The following table summarises calculated lattice parameter a and band gap for 9 crystals of space group P6_3mc, obtained with MS2 in GPAW 26.7.0. Unlike the other columns, the mean atomic mass does not come from the calculations. It is fixed by the formula of each crystal.

```
crystal  mean atomic mass (u)  a (Å)  band gap (eV)
HfC                      95.3   3.77           0.00
LuAuGe                  148.2   4.38           0.00
KSnSb                    93.2   4.35           0.65
KSnAs                    77.6   4.10           0.78
SiSn                     73.4   4.24           0.82
SnC                      65.4   3.56           0.85
KSnP                     62.9   3.97           1.28
GeC                      42.3   3.24           2.23
ZnS                      48.7   3.81           2.53
```

Among all entries, the largest lattice parameter a is found for LuAuGe and the smallest lattice parameter a for GeC, with values of 4.38 Å and 3.24 Å respectively. On the whole, the mean atomic mass follows the lattice parameter a, with crystals of larger lattice parameter a mostly showing a higher mean atomic mass. A counterexample is provided by SiSn, whose lattice parameter a of 4.24 Å is larger than the 3.77 Å of HfC, while its mean atomic mass of 73.4 u is lower than that of HfC, which is 95.3 u. Likewise, ZnS does not follow the tendency when set beside SnC. Its lattice parameter a of 3.81 Å is larger than the 3.56 Å of SnC, while its mean atomic mass, at 48.7 u, is lower than the 65.4 u of SnC. Averaged over the 3 crystals that contain carbon, the lattice parameter a is 3.52 Å, compared with 4.14 Å for the others. HfC and ZnS have almost the same lattice parameter a, 3.77 Å and 3.81 Å, yet their values of the mean atomic mass differ clearly, at 95.3 u and 48.7 u.